**Single layers, electron affinity, band gap and ionisation energy from calculation**

The electron affinity, band gap and ionisation energy of 10 single layers were calculated with PBEsol in GPAW 26.7.0 and are tabulated below. All structures are those obtained by prior relaxation with PBE.

<table>
<tr><th>crystal</th><th>electron affinity (eV)</th><th>band gap (eV)</th><th>ionisation energy (eV)</th></tr>
<tr><td>Zn3SiGe2Cl18</td><td>5.3</td><td>2.389</td><td>7.64</td></tr>
<tr><td>LiAlCl4</td><td>3.1</td><td>4.519</td><td>7.62</td></tr>
<tr><td>ScBiS3</td><td>4.6</td><td>2.025</td><td>6.60</td></tr>
<tr><td>MoS3</td><td>5.4</td><td>1.124</td><td>6.51</td></tr>
<tr><td>PtS2</td><td>4.7</td><td>1.710</td><td>6.37</td></tr>
<tr><td>BiAsS3</td><td>5.1</td><td>0.915</td><td>6.04</td></tr>
<tr><td>BiSbTeSe2</td><td>4.9</td><td>0.768</td><td>5.71</td></tr>
<tr><td>HfSe2</td><td>5.1</td><td>0.502</td><td>5.56</td></tr>
<tr><td>InGeSbSe4</td><td>5.0</td><td>0.460</td><td>5.44</td></tr>
<tr><td>WSe2</td><td>3.5</td><td>1.561</td><td>5.09</td></tr>
</table>

The ionisation energy broadly follows the band gap: crystals whose band gap is larger mostly have a higher ionisation energy. WSe2 departs from this: its band gap is larger than that of BiSbTeSe2 (1.561 eV against 0.768 eV), yet its ionisation energy is lower (5.09 eV against 5.71 eV). The 4 crystals that contain selenium have a mean band gap of 0.823 eV, the others one of 2.114 eV.